Results for crystals that contain tungsten: transverse speed of sound, bulk modulus, Young's modulus and mean nearest-neighbour distance

Below are 16 crystals that contain tungsten with their transverse speed of sound, bulk modulus, Young's modulus and mean nearest-neighbour distance. All values come from PBE calculations run in VASP 6.6.1.

<table>
<tr><th>crystal</th><th>structure</th><th>transverse speed of sound (km/s)</th><th>bulk modulus (GPa)</th><th>Young's modulus (GPa)</th><th>mean nearest-neighbour distance (Å)</th></tr>
<tr><td>WSn2</td><td>P6_222</td><td>2.4</td><td>130.38</td><td>168.96</td><td>2.924</td></tr>
<tr><td>TiW2</td><td>Fmmm</td><td>2.5</td><td>226.18</td><td>229.25</td><td>2.740</td></tr>
<tr><td>TiWO4</td><td>I-4m2</td><td>3.6</td><td>176.19</td><td>237.08</td><td>1.970</td></tr>
<tr><td>WSiC2</td><td>P6_3mc</td><td>3.4</td><td>219.50</td><td>256.21</td><td>1.940</td></tr>
<tr><td>NbWMo2</td><td>Heusler</td><td>3.1</td><td>250.01</td><td>290.23</td><td>2.769</td></tr>
<tr><td>NbW2Mo</td><td>Pm</td><td>2.9</td><td>259.00</td><td>300.64</td><td>2.766</td></tr>
<tr><td>TaW2</td><td>I4/mmm</td><td>2.6</td><td>266.21</td><td>311.62</td><td>2.770</td></tr>
<tr><td>NbWO4</td><td>Cmmm</td><td>3.9</td><td>257.56</td><td>314.39</td><td>2.009</td></tr>
<tr><td>CrW</td><td>Cmmm</td><td>3.1</td><td>273.26</td><td>337.83</td><td>2.605</td></tr>
<tr><td>WMo</td><td>CsCl type</td><td>3.1</td><td>284.04</td><td>351.18</td><td>2.748</td></tr>
<tr><td>WSiGe</td><td>P4/mmm</td><td>3.8</td><td>194.63</td><td>371.13</td><td>2.648</td></tr>
<tr><td>WSiGe</td><td>Cmcm</td><td>3.8</td><td>195.05</td><td>376.60</td><td>2.651</td></tr>
<tr><td>WMoSi4</td><td>Cmmm</td><td>4.8</td><td>209.94</td><td>427.02</td><td>2.608</td></tr>
<tr><td>WMoSi4</td><td>P2_1/m</td><td>4.8</td><td>211.91</td><td>427.76</td><td>2.605</td></tr>
<tr><td>Ta2WCN2</td><td>Amm2</td><td>3.6</td><td>313.18</td><td>458.03</td><td>2.072</td></tr>
<tr><td>VWN2</td><td>P-6m2</td><td>4.4</td><td>351.54</td><td>555.11</td><td>2.127</td></tr>
</table>

- Crystals that contain silicon (5 of them) average 4.1 km/s in transverse speed of sound, compared with 3.2 km/s for the remaining entries.
- There is a general tendency for the Young's modulus to be higher in crystals where the transverse speed of sound is higher.
- The tendency does not hold for TiWO4 and TaW2. With a transverse speed of sound of 3.6 km/s against 2.6 km/s, TiWO4 still has a Young's modulus of 237.08 GPa, which is lower than the 311.62 GPa of TaW2.
- Likewise, NbWO4 has a higher transverse speed of sound than Ta2WCN2 (3.9 km/s against 3.6 km/s) but a Young's modulus that is lower (314.39 GPa against 458.03 GPa).